### Calculated ionisation energy and band gap for films that contain lithium

Each row below is one of 11 films that contain lithium, with its ionisation energy and band gap as calculated by Quantum ESPRESSO using PBEsol.

```json
[
  {"crystal": "Li2In2SeS3(11-20)", "crystal structure": "–", "film": "8 Å, Se at the surface", "ionisation energy (eV)": 6.244, "band gap (eV)": 2.3},
  {"crystal": "LiAsSe2(110)", "crystal structure": "C2/m", "film": "5.4 Å", "ionisation energy (eV)": 5.166, "band gap (eV)": 0.4},
  {"crystal": "LiC(010)", "crystal structure": "Immm", "film": "4.8 Å", "ionisation energy (eV)": 5.981, "band gap (eV)": 3.4},
  {"crystal": "Li5BrCl4(010)", "crystal structure": "Immm", "film": "10.3 Å", "ionisation energy (eV)": 6.209, "band gap (eV)": 4.9},
  {"crystal": "NaLiAl2O4(010)", "crystal structure": "C2/m", "film": "4.3 Å", "ionisation energy (eV)": 4.979, "band gap (eV)": 2.4},
  {"crystal": "LiNbO3(001)", "crystal structure": "C2/c", "film": "19.6 Å", "ionisation energy (eV)": 6.270, "band gap (eV)": 2.8},
  {"crystal": "Na2Li8O5(111)", "crystal structure": "–", "film": "13 Å, Na at the surface", "ionisation energy (eV)": 1.663, "band gap (eV)": 0.2},
  {"crystal": "LiCl(110)", "crystal structure": "–", "film": "7 Å, Li at the surface", "ionisation energy (eV)": 6.782, "band gap (eV)": 5.2},
  {"crystal": "Sr2LiReO6(100)", "crystal structure": "I4/m", "film": "5.5 Å", "ionisation energy (eV)": 5.106, "band gap (eV)": 1.2},
  {"crystal": "Li2S(110)", "crystal structure": "antifluorite", "film": "12.0 Å", "ionisation energy (eV)": 5.398, "band gap (eV)": 3.5},
  {"crystal": "LiAlO2(001)", "crystal structure": "P4_12_12", "film": "7.8 Å", "ionisation energy (eV)": 6.321, "band gap (eV)": 3.8}
]
```

There is a general trend in the table for the ionisation energy to be higher where the band gap is larger. One exception is Li2S(110). Its band gap is larger than that of Li2In2SeS3(11-20) (3.5 eV against 2.3 eV), yet its ionisation energy is lower (5.398 eV against 6.244 eV). The same happens with Li5BrCl4(010) and LiNbO3(001). Although Li5BrCl4(010) has a larger band gap than LiNbO3(001) (4.9 eV versus 2.8 eV), its ionisation energy of 6.209 eV is lower than that of LiNbO3(001), which is 6.270 eV. Of all entries, Na2Li8O5(111) has the lowest ionisation energy and LiCl(110) the highest, at 1.663 eV and 6.782 eV respectively.